# Crystals of three elements: density, band gap, volume per atom and elastic constant C11

Listed here are 10 crystals of three elements with their density, band gap, volume per atom and elastic constant C11, calculated with r2SCAN+D4 in the unnamed plane-wave code.

| crystal | structure | density (g/cm³) | band gap (eV) | volume per atom (Å³) | C11 (GPa) |
|---|---|---|---|---|---|
| Rb4Br3Cl | Im-3m | 3.81 | 5.040 | 33.61 | 40.0 |
| Bi2Te2Se | R-3m | 7.50 | 0.588 | 33.30 | 73.8 |
| K4Br3Cl | Im-3m | 2.99 | 5.014 | 29.92 | 48.6 |
| CaMg2Bi2 | P-3m1 | 5.66 | 1.097 | 29.75 | 78.4 |
| In2SeS | P-6m2 | 5.00 | 0.994 | 28.30 | 74.2 |
| CaMg2Sb2 | P-3m1 | 3.92 | 1.180 | 28.12 | 88.9 |
| Ga2TeSe | P-6m2 | 5.19 | 0.667 | 27.66 | 89.2 |
| CaMg2As2 | P-3m1 | 3.44 | 1.658 | 23.06 | 115.3 |
| LuGaO3 | R-3 | 8.50 | 4.537 | 11.43 | 324.6 |
| Al3BN4 | P-43m | 3.35 | 3.977 | 9.16 | 368.8 |

Of all entries, Al3BN4 has the highest elastic constant C11 (368.8 GPa). Rb4Br3Cl has the lowest (40.0 GPa). There is a tendency for the volume per atom to decrease as the elastic constant C11 increases. Bi2Te2Se and K4Br3Cl go against this tendency. The elastic constant C11 of Bi2Te2Se is higher (73.8 GPa against 48.6 GPa), yet its volume per atom is larger (33.30 Å³ against 29.92 Å³). Replacing one element by the next in its group lowers the elastic constant C11 each time: CaMg2As2 115.3 GPa, CaMg2Sb2 88.9 GPa, CaMg2Bi2 78.4 GPa.